# Distance to the site's neighbours and change in volume per atom in a set of point defects in crystals that contain selenium

This section reports calculated values of the distance to the site's neighbours and change in volume per atom for 14 point defects in crystals that contain selenium. All calculations were carried out in SevenNet at the SevenNet-0+D3(BJ) level.

<table>
<tr><th>crystal</th><th>crystal structure</th><th>defect</th><th>mean distance to neighbours (Å)</th><th>change in volume (%)</th></tr>
<tr><td>In4Te2SeS</td><td>P3m1</td><td>Br-doped, cell of 32 atoms</td><td>2.90</td><td>0.1</td></tr>
<tr><td>SbSeI</td><td>Pnma</td><td>Br-doped, cell of 24 atoms</td><td>2.95</td><td>−1.0</td></tr>
<tr><td>HfSeS</td><td>P3m1</td><td>Al-doped, cell of 24 atoms</td><td>2.52</td><td>−0.9</td></tr>
<tr><td>Cd2SeS</td><td>Pm</td><td>Bi-doped, cell of 32 atoms</td><td>2.78</td><td>1.5</td></tr>
<tr><td>WMoSe4</td><td>P-6m2</td><td>P-doped, −1.6% biaxial strain in the (0001) plane, cell of 24 atoms</td><td>2.43</td><td>−0.2</td></tr>
<tr><td>ZnCdTeSe</td><td>Pmm2</td><td>Cl-doped, cell of 32 atoms</td><td>2.86</td><td>1.0</td></tr>
<tr><td>ZrSnSe4</td><td>P-3m1</td><td>In-doped, cell of 24 atoms</td><td>2.74</td><td>0.4</td></tr>
<tr><td>Sn2SeS3</td><td>Pmc2_1</td><td>P-doped, cell of 24 atoms</td><td>2.60</td><td>−1.9</td></tr>
<tr><td>Ga2HgSe4</td><td>I-4</td><td>Sn-doped, cell of 35 atoms</td><td>2.61</td><td>1.2</td></tr>
<tr><td>Zn2SeS</td><td>P-4m2</td><td>12.5% Al, +0.5% biaxial strain in the (001) plane</td><td>2.36</td><td>0.3</td></tr>
<tr><td>WMoSe2S2</td><td>P-6m2</td><td>11.1% Fe</td><td>2.35</td><td>0.2</td></tr>
<tr><td>GaIn3Se3S</td><td>P3m1</td><td>As-doped, cell of 32 atoms</td><td>2.60</td><td>1.4</td></tr>
<tr><td>Al4Se3S</td><td>P3m1</td><td>11.1% As</td><td>2.39</td><td>0.7</td></tr>
<tr><td>TiSnSeS3</td><td>P3m1</td><td>Br-doped, cell of 24 atoms</td><td>2.65</td><td>0.3</td></tr>
</table>

Within this set, the change in volume per atom shows no evident dependence on the distance to the site's neighbours. A similar distance to the site's neighbours does not imply a similar change in volume per atom. For P-doped Sn2SeS3 and Sn-doped Ga2HgSe4, the distance to the site's neighbours is 2.60 Å and 2.61 Å, respectively, while the change in volume per atom is −1.9 % and 1.2 %. Among the entries, Bi-doped Cd2SeS has the largest change in volume per atom, at 1.5 %, and P-doped Sn2SeS3 has the smallest change in volume per atom, at −1.9 %.